Point defects in crystals that contain indium and their calculated defect formation energy, maximum gap near the Fermi level and outward shift of the neighbours

The entries in the table are the defect formation energy, maximum gap near the Fermi level and outward shift of the neighbours of 11 point defects in crystals that contain indium, computed with PBEsol in the unnamed code.

```
crystal        crystal structure                                                                         defect  defect formation energy (eV)  max. gap near the Fermi level (eV)  mean outward shift of neighbours (Å)
Al3Ga2InAs2P4                 P1                              In-on-Al antisite (site 3 of 3), cell of 36 atoms                           0.7                                1.29                                 0.134
ScAl2InN4                   P3m1                              Sc-on-Al antisite (site 2 of 2), cell of 32 atoms                          −0.8                                1.63                                 0.114
Sc3Ga2InN6                    Cm                              In-on-Sc antisite (site 2 of 3), cell of 24 atoms                           4.7                                1.76                                 0.046
ScInN2                      R-3m  In-on-Sc antisite, +1.6% biaxial strain in the (0001) plane, cell of 28 atoms                           4.5                                1.77                                 0.045
In2O3                       Pbcn                                      O vacancy (site 1 of 2), cell of 39 atoms                           3.7                                0.78                                −0.013
YSc2In2N5                   C2/m                                            Sc-on-In antisite, cell of 30 atoms                          −4.3                                1.29                                −0.061
GaInN2                      P3m1                                      N vacancy (site 2 of 6), cell of 35 atoms                           1.6                                0.37                                −0.064
AlIn3S6                       R3                                      S vacancy (site 1 of 2), cell of 29 atoms                           2.2                                0.70                                −0.066
GaInO3                       R32                                            Ga-on-In antisite, cell of 40 atoms                          −0.7                                1.56                                −0.117
Li2In2SeS3                    C2                                                   Se vacancy, cell of 47 atoms                           2.0                                2.13                                −0.120
AlGaIn4P6                     Cm                              Ga-on-In antisite (site 2 of 4), cell of 36 atoms                          −0.3                                0.97                                −0.140
```

The maximum gap near the Fermi level ranges from 0.37 eV for the N vacancy in GaInN2 to 2.13 eV for the Se vacancy in Li2In2SeS3. For these crystals, the outward shift of the neighbours and the maximum gap near the Fermi level appear to be unrelated. Among the entries, 4 crystals contain scandium. Their maximum gap near the Fermi level averages 1.61 eV, while the others average 1.11 eV. Each defect is neutral, and its energy is given for atoms exchanged with the pure elements.